### Films that contain silicon and their work function and density of states near the Fermi level

The table below lists the work function and density of states near the Fermi level of 9 films that contain silicon. All values were calculated with revPBE in GPAW. The crystal structures had been relaxed beforehand with PBE.

```
crystal,crystal structure,film,work function (eV),DOS within 0.2 eV of the Fermi level (states/eV per atom)
HfSi(001),Pnma,13.1 Å,3.93,0.60
TaAlSiC(11-20),R3m,9.2 Å,3.98,0.32
TiNiSi2(100),Pmn2_1,9.5 Å,4.19,0.48
VSi(010),Amm2,9.0 Å,3.96,0.64
HfIrSi2(100),Pmn2_1,8.1 Å,4.39,0.44
TiVSi4(110),F222,4.1 Å,3.83,0.70
TiSi2(001),Fddd,6.4 Å,3.67,0.91
WSiGe(100),I4mm,8.2 Å,4.72,0.56
CoSi2(111),–,"12 Å, Si at the surface",4.93,0.53
```

The highest density of states near the Fermi level in the table was found for TiSi2(001) (0.91 states/eV per atom), the lowest for TaAlSiC(11-20) (0.32 states/eV per atom). In most cases, a larger work function was accompanied by a lower density of states near the Fermi level. This did not hold for WSiGe(100) and TaAlSiC(11-20). The work function of WSiGe(100), 4.72 eV, exceeded that of TaAlSiC(11-20), 3.98 eV, but the density of states near the Fermi level of WSiGe(100) was higher, at 0.56 states/eV per atom against 0.32 states/eV per atom.